Net spin moment per atom, work function and density of states near the Fermi level for a set of films that contain cobalt

The net spin moment per atom, work function and density of states near the Fermi level of 11 films that contain cobalt are listed below. They were computed with VASP, using PBEsol. The structures used here come from an earlier relaxation with PBE.

```
crystal          crystal structure                    film  net moment per atom (μB)  work function (eV)  DOS within 0.2 eV of the Fermi level (states/eV per atom)
FeCoPd(100)                   I4mm                   7.2 Å                      1.73               4.317                                                      0.905
Fe3CoNi(0001)                    –  8 Å, Ni at the surface                      2.09               4.444                                                      0.887
CoRh(11-20)                   R-3m                   7.9 Å                      1.21               4.489                                                      1.504
CoNiRu(11-20)                 P3m1                   5.2 Å                      0.78               4.557                                                      1.730
CoPtSi2(010)                     –  7 Å, Co at the surface                      0.04               4.787                                                      0.621
FeCo2Ge(110)               Heusler                   8.1 Å                      1.30               4.808                                                      0.571
MnFeCo2(010)                  Immm                   8.1 Å                      2.37               4.849                                                      1.014
Al2CoRh(110)                P4/mmm                   6.2 Å                      0.06               4.872                                                      0.607
CoSi(110)                CsCl type                  13.8 Å                      0.22               4.902                                                      0.664
FeCo(110)                CsCl type                   6.0 Å                      2.26               4.910                                                      0.773
Co2Pt3Ir(11-20)                  –  8 Å, Ir at the surface                      0.91               5.264                                                      1.354
```

The density of states near the Fermi level is highest for CoNiRu(11-20), with 1.730 states/eV per atom. It is lowest for FeCo2Ge(110), with 0.571 states/eV per atom. Knowing the density of states near the Fermi level of a crystal here says little about its net spin moment per atom.